**Maximum atomic spin moment and density of states near the Fermi level of crystals that contain oxygen**

Values of maximum atomic spin moment and density of states near the Fermi level for 9 crystals that contain oxygen are given below. They were calculated with GPAW 26.7.0 at the PBE+U level. Before these calculations, all structures had been relaxed with PBEsol. The atomic mass column is taken from the formula. It was not calculated.

\begin{tabular}{lrrrr}
\hline
crystal & structure & max. spin moment of an atom (μB) & DOS within 0.2 eV of the Fermi level (states/eV per atom) & mean atomic mass (u) \\
\hline
CaFeSO & P6\_3mc & 3.53 & 0.39 & 36.00 \\
MgCoO3 & cubic perovskite & 2.08 & 0.64 & 26.25 \\
CdCoO3 & P4/mmm & 1.98 & 0.43 & 43.87 \\
TiNbO4 & I-4m2 & 0.34 & 0.57 & 34.13 \\
MnCoAg2O4 & I-4m2 & 4.03 & 0.47 & 49.20 \\
CdFeSO & R3m & 3.51 & 0.08 & 54.08 \\
SrCoO3 & cubic perovskite & 2.60 & 0.50 & 38.91 \\
Sr2VSbO6 & P4/mmm & 1.72 & 0.14 & 44.39 \\
NiCu2WO6 & R3 & 1.80 & 0.32 & 46.56 \\
\hline
\end{tabular}

- For MgCoO3 the density of states near the Fermi level is 0.64 states/eV per atom, the highest value here. For CdFeSO it is 0.08 states/eV per atom, the lowest value.
- A higher density of states near the Fermi level tends to go with a lower mean atomic mass. This is a tendency, not a strict rule.
- Compare MnCoAg2O4 with CaFeSO. The density of states near the Fermi level is 0.47 states/eV per atom for MnCoAg2O4 and 0.39 states/eV per atom for CaFeSO. The mean atomic mass is 49.20 u for MnCoAg2O4 and 36.00 u for CaFeSO, so MnCoAg2O4 has the higher mean atomic mass despite its higher density of states near the Fermi level.
- Averaged over the 4 crystals that contain cobalt, the density of states near the Fermi level is 0.51 states/eV per atom. Over the remaining crystals it is 0.30 states/eV per atom.